## Computed Debye temperature and density across crystals of space group Fmm2

This table brings together the Debye temperature and density of 8 crystals of space group Fmm2. The numbers come from calculations with GFN1-xTB in tblite 0.8.0.

```
crystal,elastic Debye temperature (K),density (g/cm³)
Si9Ge2Sn,367,2.957
Al2Ga2AsP3,379,3.406
Si2GeSn,268,3.962
Al2Ga5InSb2P6,319,4.147
Al2Ga2As3P,324,4.148
Ga3InAs2P2,300,4.715
Si2Ge3Sn3,254,4.919
Ge3Sn,219,5.127
```

There is a general tendency for a higher density to come with a lower Debye temperature, with some exceptions. An exception to this trend shows up with Al2Ga2As3P and Si2GeSn. Although Al2Ga2As3P has the higher density of the two (4.148 g/cm³ against 3.962 g/cm³), its Debye temperature is higher, at 324 K against 268 K. The density spans from 2.957 g/cm³ for Si9Ge2Sn up to 5.127 g/cm³ for Ge3Sn.